### Crystals that contain arsenic compared by Debye temperature and bulk modulus

For 10 crystals that contain arsenic, the table gives Debye temperature and bulk modulus as calculated with vdW-DF-cx in SIESTA 5.4.2.

```
crystal                elastic Debye temperature (K)  bulk modulus (GPa)
NaLi2As (Heusler)                              369.0               31.19
RbSr3AsSe2 (P4/mmm)                            218.6               34.16
InAs (zinc blende)                             233.1               54.05
In2CdSiAs4 (I-42m)                             249.7               56.23
In2AsP (P-4m2)                                 253.4               58.91
Al2SbAs (P-4m2)                                319.6               59.17
GaAs (zinc blende)                             322.6               65.56
AlGa2As3 (I-4m2)                               340.0               66.81
InAs (rock salt)                               236.9               67.58
ScPdAs (half-Heusler)                          305.1              110.37
```

The Debye temperature is highest for NaLi2As (369.0 K) and lowest for RbSr3AsSe2 (218.6 K). Comparing the bulk modulus with the Debye temperature row by row gives no clear pattern.